### Results for crystals that contain zinc: elastic constant C44 and formation energy

I calculated the elastic constant C44 and formation energy of 16 crystals that contain zinc with PET-OMat-S+D3(BJ), using UPET, and the values are collected below.

| crystal | structure | C44 (GPa) | formation energy (eV/atom) |
|---|---|---|---|
| Zn3CdCl8 | R-3m | 4.93 | -1.331 |
| MgZnSe2 | R3m | 15.96 | -0.925 |
| CdZnS2 | P3m1 | 18.34 | -0.747 |
| Zn3Cd2SeS4 | R3m | 19.07 | -0.729 |
| MgZn4Se4S | R3m | 19.58 | -0.795 |
| ZnHg2Te3 | I-4m2 | 21.94 | -0.175 |
| ZnBeTeSe | P3m1 | 24.69 | -0.503 |
| Zn7Se2S5 | R3m | 27.02 | -0.803 |
| ZnHg2S3 | I-4m2 | 27.07 | -0.404 |
| ZnAlInSe4 | I-4 | 29.55 | -0.684 |
| Zn4Te3Se | P-43m | 30.13 | -0.441 |
| Y2ZnS4 | spinel | 31.80 | -1.803 |
| Zn2BeSeS2 | P3m1 | 33.01 | -0.799 |
| Zn2BeS3 | P3m1 | 33.12 | -0.921 |
| Zn4TeSe3 | P-43m | 36.38 | -0.573 |
| ZnAlGaSe4 | I-4 | 39.02 | -0.707 |

The elastic constant C44 and the formation energy do not appear to be related in any clear way here. The 4 crystals that contain tellurium have a mean formation energy of -0.423 eV/atom, the others one of -0.887 eV/atom. The formation energy ranges from -1.803 eV/atom for Y2ZnS4 to -0.175 eV/atom for ZnHg2Te3.